Calculated with GLLB-SC in GPAW: band gaps for 12 crystals that contain gallium. Structures were relaxed beforehand with r2SCAN. Mean atomic mass is not a calculated result. It follows from the formula.

| crystal | structure | band gap (eV) | mean atomic mass (u) |
|---|---|---|---|
| Al2GaInN4 | Pm | 3.06 | 37 |
| AlGa2As3 | I-4m2 | 1.60 | 65 |
| AlGa2N3 | Cc | 4.05 | 35 |
| Ga2InN3 | P6_3mc | 1.39 | 49 |
| AlGaSbAs | P3m1 | 0.96 | 73 |
| GaCuS2 | I-42d | 2.18 | 49 |
| Al2GaN3 | C222 | 5.13 | 28 |
| Ga3InN4 | P6_3mc | 2.20 | 48 |
| Ga2InAs3 | Cmc2_1 | 0.60 | 80 |
| GaAlN2 | Cm | 4.64 | 31 |
| YGaIn2N4 | Pm | 1.67 | 56 |
| GaPO4 | I-4 | 8.51 | 27 |

On the whole, band gap runs against mean atomic mass: the higher the mean atomic mass, the smaller the band gap, with exceptions. One exception: the mean atomic mass of YGaIn2N4 is higher than that of Ga2InN3, 56 u against 49 u, yet its band gap, 1.67 eV, is larger than 1.39 eV. Band gap spans from 0.60 eV for Ga2InAs3 to 8.51 eV for GaPO4. Mean band gap: 1.05 eV for the 3 crystals that contain arsenic, 3.65 eV for the others.